# The band gaps of crystals that contain hafnium

Using r2SCAN+rVV10 in VASP 6.6.1, we calculated the band gaps of 13 crystals that contain hafnium, and the results are collected in the table below. Each structure had first been relaxed with r2SCAN+D3(BJ), a separate method from that used for the calculations themselves. The mean atomic mass in the table is not a calculated result, but follows directly from each formula.

| crystal | mean atomic mass (u) | band gap (eV) |
|---|---|---|
| ZrHfS4 (P1) | 66.3 | 1.22 |
| HfSn2SeS5 (P3m1) | 72.8 | 1.05 |
| Zr2HfSe3S3 (P3m1) | 77.1 | 0.90 |
| HfPtS4 (P2/m) | 83.6 | 0.97 |
| ZrHfSe3S (Cm) | 89.8 | 0.74 |
| ZrHf2Se6 (C2/m) | 102.4 | 0.70 |
| ZrHf2TeSe4S (Cm) | 102.6 | 0.34 |
| HfSnTe2S2 (P2/m) | 102.8 | 0.00 |
| ZrHf2Te2Se2S2 (C2) | 102.8 | 0.47 |
| HfPt3Se5S3 (Pm) | 104.6 | 0.49 |
| HfTiTe2Se2 (Pm) | 106.6 | 0.00 |
| HfSe2 (CdI2 type) | 112.1 | 0.80 |
| HfPtSe4 (P2/m) | 114.9 | 0.35 |

A mean band gap of 0.20 eV for the 4 crystals that contain tellurium compares with 0.80 eV for all the others. The band gap and the mean atomic mass pull in opposite directions for most of these crystals, a larger band gap generally coming with a lower mean atomic mass. One pair that breaks the pattern is HfSe2 and ZrHf2TeSe4S. Although HfSe2 has a larger band gap (0.80 eV, compared with 0.34 eV for ZrHf2TeSe4S), its mean atomic mass is higher (112.1 u, compared with 102.6 u).